Computed basal-plane thermal expansion coefficient at 300 K, shear modulus, longitudinal speed of sound and elastic constant C12 of crystals that contain fluorine

The basal-plane thermal expansion coefficient at 300 K, shear modulus, longitudinal speed of sound and elastic constant C12 in the following table were computed in UPET 0.3.1 with PET-OMAD-S, for 6 crystals that contain fluorine.

| crystal | structure | basal-plane thermal expansion coefficient at 300 K (×10⁻⁶/K) | shear modulus (GPa) | longitudinal speed of sound (km/s) | C12 (GPa) |
|---|---|---|---|---|---|
| AlF3 | R-3c | 33 | 57.8 | 6.1 | -41.4 |
| NaHF2 | R-3m | 49 | 11.3 | 4.7 | 14.9 |
| BeF2 | P3_121 | 22 | 22.1 | 4.6 | 5.7 |
| KHF2 | I4/mcm | 44 | 13.8 | 4.4 | 25.6 |
| PbClF | P4/nmm | 34 | 19.6 | 3.3 | 43.0 |
| InF3 | R-3c | 48 | 20.3 | 3.1 | -9.7 |

On the whole, the basal-plane thermal expansion coefficient at 300 K tends to be smaller where the shear modulus is higher. This does not hold for AlF3 and BeF2. Although AlF3 has a higher shear modulus, 57.8 GPa against 22.1 GPa, its basal-plane thermal expansion coefficient at 300 K of 33 ×10⁻⁶/K is larger than the 22 ×10⁻⁶/K of BeF2.